The table holds calculated volume per atom and lattice parameter c. It covers 6 crystals of the WC type. The method is PBE+D3(BJ), and the program is CP2K. The mean atomic mass follows directly from the formula of each crystal.

```
crystal,volume per atom (Å³),mean atomic mass (u),c (Å)
LiMg,20.270,15.6,4.96
SnP,21.763,74.8,3.58
InP,21.271,72.9,3.45
InN,13.420,64.4,2.94
BP,10.010,20.9,2.62
AlN,8.776,20.5,2.56
```

Crystals with a larger volume per atom mostly have a larger lattice parameter c as well. SnP and LiMg are one exception to this. The volume per atom of SnP is larger (21.763 Å³ against 20.270 Å³). Its lattice parameter c is smaller (3.58 Å against 4.96 Å). The volume per atom ranges from 8.776 Å³ for AlN to 21.763 Å³ for SnP.